## Crystals that contain oxygen compared by formation energy and band gap

This table holds 18 crystals that contain oxygen. Each row gives the formation energy and band gap, calculated with PBEsol in the unnamed code.

| crystal | structure | formation energy (eV/atom) | band gap (eV) |
|---|---|---|---|
| Ba2LuCu3O6 | P4/mmm | -1.945 | 0.00 |
| Sn4TeO7 | Pmm2 | -1.322 | 0.00 |
| TiFeNiO5 | Amm2 | -1.761 | 0.00 |
| HfTiW2O8 | P2/m | -2.518 | 0.00 |
| Ba2CoCu2Se2O2 | I4/mmm | -1.307 | 0.00 |
| TiPbTeO2 | I4mm | -1.584 | 0.00 |
| Ba2FeBiO6 | Fm-3m | -1.964 | 0.00 |
| Mg2ZnHgO4 | P4mm | -1.673 | 0.00 |
| WMoO6 | Pmma | -2.035 | 0.20 |
| SiSn2PbO8 | Cmmm | -1.703 | 0.22 |
| TaSbO5 | P2/m | -2.038 | 0.84 |
| Zr4GeO10 | Immm | -2.961 | 1.25 |
| Mg2ZnCdO4 | Pmm2 | -1.931 | 1.27 |
| HfGe3O8 | P-42m | -2.012 | 1.70 |
| LaTaGe2O8 | I-4m2 | -2.344 | 3.00 |
| Zr4HfO10 | Immm | -3.480 | 3.36 |
| La2LuScO6 | Pm | -3.480 | 3.40 |
| MgAlPO5 | P2_1/c | -2.767 | 5.08 |

Zr4GeO10 and Mg2ZnCdO4 match closely in band gap, at 1.25 eV and 1.27 eV. In formation energy they differ clearly, with -2.961 eV/atom and -1.931 eV/atom. The table shows a trend. The formation energy is usually lower in crystals whose band gap is larger. An exception is Mg2ZnCdO4 against HfTiW2O8: Mg2ZnCdO4 has the larger band gap of the two (1.27 eV against 0.00 eV), yet its formation energy of -1.931 eV/atom is higher than that of HfTiW2O8 (-2.518 eV/atom).